None of the values below were measured. The change in volume per atom and substitution energy of these 8 point defects in crystals that contain sulfur were calculated with r2SCAN in VASP 6.6.1.

```
crystal    crystal structure                      defect  change in volume (%)  substitution energy (eV)
Sn4Se3S5                 R3m  Al-doped, cell of 24 atoms                −2.298                    −0.604
Cr2CdS4               spinel  Al-doped, cell of 28 atoms                −1.639                    −0.491
ScCuTeS                 Pmm2  Zr-doped, cell of 32 atoms                −0.184                     0.944
Zr2CS               P6_3/mmc  Sc-doped, cell of 32 atoms                −0.107                    −0.125
Li2GePbS4              I-42m  Al-doped, cell of 32 atoms                 0.111                    −0.673
PtS                 P4_2/mmc  Cl-doped, cell of 32 atoms                 0.889                     1.721
SnS2                   I-42d  Bi-doped, cell of 30 atoms                 1.430                     1.703
Zn2SeS                   R3m  Bi-doped, cell of 32 atoms                 3.090                     3.674
```

By and large, the larger the change in volume per atom, the higher the substitution energy. Al-doped Li2GePbS4 and Al-doped Cr2CdS4 go against this tendency. Al-doped Li2GePbS4 has the larger change in volume per atom (0.111 % against −1.639 %), yet its substitution energy is lower than that of Al-doped Cr2CdS4: −0.673 eV compared with −0.491 eV.

The defects are taken as neutral, with energies for atoms exchanged with the pure elements.